This table gives transverse speed of sound, Fermi velocity and longitudinal speed of sound for 6 crystals that contain copper. The values are not measured. They were calculated with LDA, using SIESTA.

```
crystal  structure  transverse speed of sound (km/s)  mean Fermi velocity (×10⁵ m/s)  longitudinal speed of sound (km/s)
Al2CoCu    Heusler                             3.415                             5.8                                6.51
TiAlCu2    Heusler                             3.229                             5.0                                6.20
Li2CuGe      F-43m                             3.206                             9.7                                5.34
CuO      rock salt                             2.839                             5.0                                6.49
HfAlCu2    Heusler                             2.531                             7.8                                5.05
Li2CuPb      F-43m                             2.090                            10.5                                3.70
```

The table shows a tendency for the Fermi velocity to decrease as the longitudinal speed of sound increases. Some crystals do not fit this tendency. Compare Al2CoCu and TiAlCu2. Al2CoCu has the higher longitudinal speed of sound, 6.51 km/s against 6.20 km/s. Its Fermi velocity, however, is higher: 5.8 ×10⁵ m/s against 5.0 ×10⁵ m/s. If we take the 3 crystals that contain aluminium, their average Fermi velocity is 6.2 ×10⁵ m/s. The remaining crystals average 8.4 ×10⁵ m/s.